Layer spacing and mean nearest-neighbour distance across sheets that contain scandium

So what we're looking at is layer spacing and mean nearest-neighbour distance for 19 sheets that contain scandium, all calculated with PBE+D3(BJ) in GPAW 26.7.0.

| crystal | form | layer spacing (Å) | mean nearest-neighbour distance (Å) |
|---|---|---|---|
| ScNbP2Br2 | 3 layers | 5.798 | 2.5093 |
| YScCl6 | 2 layers | 5.951 | 2.5121 |
| ScVAs2Br2 | 2 layers | 6.146 | 2.5072 |
| ScAuSeS | 3 layers | 6.310 | 2.4771 |
| ScAgP2S6 | 2 layers | 6.335 | 2.1645 |
| ScNbTe2Se2 | 2 layers | 6.585 | 2.6778 |
| ScVAs2Cl2 | 2 layers | 6.861 | 2.4566 |
| ScAlO3 | 2 layers | 6.947 | 1.8547 |
| ScVTe10 | 2 layers | 7.160 | 2.8225 |
| ScGaS3 | 3 layers | 9.014 | 2.3540 |
| ScInTe2S | turned 180°, S over In | 9.613 | 2.7496 |
| ScSbTeSe2 | parallel, Te over a deeper Se | 9.614 | 2.7987 |
| ScInSe3 | 3 layers | 9.646 | 2.5918 |
| Sc2BiSbTe2Se4 | 2 layers | 9.710 | 2.7971 |
| ScSbTe2Se | turned 180°, Te over Sc | 9.969 | 2.8746 |
| Sc3BiTe5Se | 2 layers | 9.995 | 2.8136 |
| Sc2Sb2Te5Se | 2 layers | 10.295 | 2.8716 |
| ScBiTeSe2 | parallel, Te over Se | 10.456 | 2.8295 |
| ScGeSbSe4 | parallel, Se over Sc | 12.827 | 2.6710 |

Now compare layer spacing with mean nearest-neighbour distance: crystals with a larger layer spacing mostly have a larger mean nearest-neighbour distance too. Not every crystal fits, though. ScAlO3 has a layer spacing of 6.947 Å against 5.798 Å for ScNbP2Br2, but its mean nearest-neighbour distance, at 1.8547 Å, is smaller than the 2.5093 Å of ScNbP2Br2. Among these crystals, ScSbTe2Se has the largest mean nearest-neighbour distance, 2.8746 Å, while ScAlO3 has the smallest, 1.8547 Å. So two crystals can match in layer spacing and still differ in mean nearest-neighbour distance: ScVAs2Cl2 and ScAlO3 have 6.861 Å and 6.947 Å, but 2.4566 Å and 1.8547 Å.